Calculations with r2SCAN in the unnamed plane-wave code gave Poisson's ratio, Fermi velocity and longitudinal speed of sound for 6 crystals that contain cadmium, as tabulated below.

| crystal | structure | Poisson's ratio | mean Fermi velocity (×10⁵ m/s) | longitudinal speed of sound (km/s) |
|---|---|---|---|---|
| SrCdSi | P-6m2 | 0.231 | 4.34 | 4.354 |
| CaCd | CsCl type | 0.247 | 7.88 | 3.716 |
| LaCd | CsCl type | 0.317 | 2.99 | 3.227 |
| YCd3 | Fm-3m | 0.328 | 8.74 | 3.557 |
| Cd3Ni | Cu3Au type | 0.359 | 9.28 | 3.733 |
| Cd3Pd | Cu3Au type | 0.372 | 12.76 | 3.623 |

In most pairs of crystals, the one with the higher Poisson's ratio also has the higher Fermi velocity. The tendency does not hold for LaCd and SrCdSi. With Poisson's ratio values of 0.317 and 0.231, the Fermi velocity of LaCd is lower: 2.99 ×10⁵ m/s against 4.34 ×10⁵ m/s.